### Table of elastic constants C33 for crystals of two elements

I ran rVV10 calculations in the unnamed plane-wave code for 16 crystals of two elements, and the table collects the resulting elastic constants C33. The mean atomic mass column comes from the chemical formula alone, not from the calculations.

| crystal | structure | C33 (GPa) | mean atomic mass (u) |
|---|---|---|---|
| TiN | rock salt | 558 | 30.94 |
| WO2 | R3m | 66 | 71.95 |
| NiSe2 | P6_3mc | 59 | 72.21 |
| NbTe2 | P6_3/mmc | 56 | 116.04 |
| MoSe2 | P6_3/mmc | 55 | 84.63 |
| WS2 | R3m | 53 | 82.65 |
| WSe2 | R3m | 51 | 113.93 |
| ZrTe2 | CdI2 type | 46 | 115.47 |
| WTe2 | R3m | 46 | 146.35 |
| HfSe2 | CdI2 type | 43 | 112.14 |
| GeTe | R3m | 37 | 100.11 |
| BN | P6_3/mmc | 36 | 12.41 |
| CoCl2 | CdI2 type | 32 | 43.28 |
| BP | P6_3/mmc | 28 | 20.89 |
| CuI2 | P4_2/nmc | 25 | 105.78 |
| HgI2 | P4_2/nmc | 20 | 151.46 |

The elastic constant C33 does not say much about the mean atomic mass here. The two do not follow any clear pattern. The elastic constant C33 is highest for TiN, with 558 GPa, and lowest for HgI2, with 20 GPa. The series WO2 66 GPa, WS2 53 GPa, WSe2 51 GPa, WTe2 46 GPa changes one element down a group, and the elastic constant C33 decreases each time.